### Calculation results for crystals that contain fluorine, volume per atom and band gap

This table holds calculated volume per atom and band gap for 6 crystals that contain fluorine. The method was rVV10, run in the unnamed code.

| crystal | volume per atom (Å³) | band gap (eV) |
|---|---|---|
| ScZr2NbF6 (Amm2) | 15.7 | 0.0 |
| ScNbSn2F6 (Amm2) | 16.5 | 0.0 |
| ScNbPb2F6 (Amm2) | 16.5 | 0.0 |
| ScNbGe2F6 (Amm2) | 15.1 | 0.0 |
| PNF2 (Cmc2_1) | 13.7 | 5.4 |
| H11C23S2O2F5 (P-1) | 10.5 | 1.6 |

The band gap tends to fall as the volume per atom rises. It is mostly smaller where the volume per atom is larger. Check PNF2 and H11C23S2O2F5 for yourself. PNF2 has the larger volume per atom (13.7 Å³, against 10.5 Å³ for H11C23S2O2F5), yet its band gap (5.4 eV) is larger than that of H11C23S2O2F5 (1.6 eV). Calculations of this kind do not show whether all these crystals can be made. Some exist only on paper.